Crystals of space group C2/c: calculated band gap and volume per atom

Using optB88-vdW within CP2K 2026.2, we calculated the band gap and volume per atom of 6 crystals of space group C2/c. The results are collected in the table.

| crystal | band gap (eV) | volume per atom (Å³) |
|---|---|---|
| V2O5 | 1.283 | 10.4 |
| Ta2O5 | 3.210 | 11.9 |
| Nb2O5 | 2.550 | 12.3 |
| PdP2 | 0.353 | 17.2 |
| MgAg2 | 0.000 | 18.4 |
| KVSe2 | 0.218 | 28.0 |

Among the crystals considered, Ta2O5 has the largest band gap (3.210 eV), while MgAg2 has the smallest (0.000 eV). With some exceptions, the crystals with a larger volume per atom show a smaller band gap. A counterexample is given by Ta2O5 and V2O5. With a volume per atom of 11.9 Å³, Ta2O5 exceeds V2O5 (10.4 Å³) in this respect, but its band gap, 3.210 eV, is larger than the 1.283 eV found for V2O5.